This table gives calculated values of the band gap and effective electron mass for 12 crystals that contain strontium. All calculations were carried out with SCAN in VASP. Structural relaxation was done beforehand, with r2SCAN.

| crystal | structure | band gap (eV) | electron mass (mₑ) |
|---|---|---|---|
| Sr2TiPbO6 | P4/mmm | 0.540 | 0.2 |
| Sr2SiGeO6 | P4/mmm | 1.764 | 0.3 |
| SrTi2SnO6 | Amm2 | 2.094 | 0.9 |
| BaSrTi2O6 | P4/mmm | 2.220 | 0.6 |
| Sr3Hf2TiO9 | P4/mmm | 2.285 | 0.7 |
| Sr2HfTiO6 | Pmm2 | 2.685 | 1.3 |
| BaSrZrPbO6 | F-43m | 2.860 | 0.4 |
| SrZr2PbO6 | P4/mmm | 3.392 | 0.8 |
| BaSrZr2O6 | P4/mmm | 3.788 | 0.5 |
| SrCaZr2O6 | P4/mmm | 3.880 | 0.5 |
| Sr3ZrHf2O9 | P4/mmm | 4.033 | 0.5 |
| SrHfSi3O9 | P-6c2 | 5.310 | 0.5 |

Knowing the effective electron mass of a crystal in this table tells us little about its band gap. The mean band gap is 1.965 eV among the 5 crystals that contain titanium and 3.575 eV among the remainder. The largest band gap here is that of SrHfSi3O9, 5.310 eV, and the smallest is found for Sr2TiPbO6, 0.540 eV.